**Computed densities of states near the Fermi level of crystals that contain hafnium**

Calculations with LDA in PySCF 2.15.1 supplied the densities of states near the Fermi level of the 8 crystals that contain hafnium shown in the table. Before these calculations, the structures had been relaxed using r2SCAN+D3(BJ). Unlike the other columns, the mean atomic mass derives from the formula rather than from the calculations.

```
crystal      structure  mean atomic mass (u)  DOS within 0.2 eV of the Fermi level (states/eV per atom)
Hf2SnTe2Se4       P3m1                 116.3                                                      0.137
HfTe2        CdI2 type                 144.6                                                      0.268
HfWTeS3           P3m1                  97.7                                                      0.440
HfS2          P6_3/mmc                  80.9                                                      0.178
Hf2PtTe2Se4       P3m1                 124.8                                                      0.171
HfSnTe2Se2          Pm                 118.4                                                      0.239
Hf2TiTe2Se4       P3m1                 108.4                                                      0.326
Hf3Te2          I4/mmm                 158.1                                                      0.532
```

Knowing the mean atomic mass of one of these crystals gives little indication of its density of states near the Fermi level.